# Table of volume per atom and minimum optical phonon frequency for crystals of space group Pmmm

For 13 crystals of space group Pmmm, volume per atom and minimum optical phonon frequency were calculated with PBEsol using SIESTA and are tabulated below.

```
crystal    volume per atom (Å³)  min. optical phonon at Γ (cm⁻¹)
CaZn2BiSb                28.511                              −69
SrCuSO                   17.720                              −96
TaNbW2                   16.506                              146
TiNbAl2                  16.154                               97
TaW2Mo                   16.031                              145
TaVW2                    15.498                              145
NiPdPtRu                 13.381                              139
KNaTaNbO6                12.486                              −82
MnFeNiPd                 12.419                              136
FeCoNiPt                 11.951                              133
TiCoCu2                  11.822                               99
ScNbH2                   11.310                              147
TiVC2                     9.703                             −235
```

Across the table, volume per atom and minimum optical phonon frequency vary without a clear relation. Although KNaTaNbO6 and MnFeNiPd have almost equal volume per atom (12.486 Å³, 12.419 Å³), the minimum optical phonon frequency is −82 cm⁻¹ for KNaTaNbO6 and 136 cm⁻¹ for MnFeNiPd. In the table, a negative value stands for an imaginary frequency. Such a frequency shows that the structure is unstable in the given form.